# Results for crystals that contain vanadium: maximum atomic spin moments

This table holds calculated maximum atomic spin moments for 11 crystals that contain vanadium. The calculations were done in Quantum ESPRESSO at the RPBE level. We took the crystal structures from an earlier relaxation with PBE. The mean atomic mass is given by the formula of each crystal and was not computed.

```
crystal      structure  mean atomic mass (u)  max. spin moment of an atom (μB)
TiVO4            I-4m2                 27.13                             0.807
TiVO4               P2                 27.13                             0.708
TiVO3              R-3                 29.36                             1.283
TiNbV2O8          Pmmm                 30.89                             1.094
TiNbV2O8          Cmmm                 30.89                             1.101
RbVCuN2          P-4m2                 45.59                             0.808
V2CoNiSi2        P-4m2                 45.95                             0.335
V2CoNiSiGe  I2_12_12_1                 53.37                             0.423
Zr2VRu3Si3        Amm2                 68.98                             0.979
Zr2VPd3Si3        Amm2                 70.77                             0.943
Zr2VIr3Si3        Amm2                 99.37                             1.307
```

No crystal in the table exceeds the maximum atomic spin moment of Zr2VIr3Si3, which is 1.307 μB, and none falls below that of V2CoNiSi2, which is 0.335 μB. Knowing the maximum atomic spin moment of a crystal in this table tells little about its mean atomic mass. TiVO3 and Zr2VIr3Si3 have nearly the same maximum atomic spin moment (1.283 μB and 1.307 μB) but clearly different mean atomic mass (29.36 u and 99.37 u).